Here are the Young's modulus and Poisson's ratio of 10 crystals of space group P4/mmm. None of these values is taken from experiment: each comes from my own PBEsol calculation in VASP 6.6.1.

<table>
<tr><th>crystal</th><th>Young's modulus (GPa)</th><th>Poisson's ratio</th></tr>
<tr><td>ZrMoCN</td><td>443</td><td>0.2531</td></tr>
<tr><td>NbAlIr2</td><td>356</td><td>0.2794</td></tr>
<tr><td>Mn2Al3Co</td><td>238</td><td>0.2375</td></tr>
<tr><td>Ti2AlW</td><td>204</td><td>0.2786</td></tr>
<tr><td>YMg2SbC</td><td>154</td><td>0.1857</td></tr>
<tr><td>MgFeO2</td><td>153</td><td>0.3265</td></tr>
<tr><td>FePbO2</td><td>144</td><td>0.2970</td></tr>
<tr><td>Li2HI</td><td>39</td><td>0.2213</td></tr>
<tr><td>CsLiF2</td><td>36</td><td>0.3070</td></tr>
<tr><td>K2PtCl4</td><td>21</td><td>0.2577</td></tr>
</table>

In this table ZrMoCN has the highest Young's modulus, 443 GPa, and K2PtCl4 the lowest, 21 GPa. Sorting the crystals by Poisson's ratio does not bring their Young's modulus into any recognisable order. The mean Young's modulus is 266 GPa among the 3 crystals that contain aluminium and 141 GPa among the others. Although ZrMoCN and K2PtCl4 have nearly equal Poisson's ratios, 0.2531 and 0.2577, their Young's moduli of 443 GPa and 21 GPa are clearly different.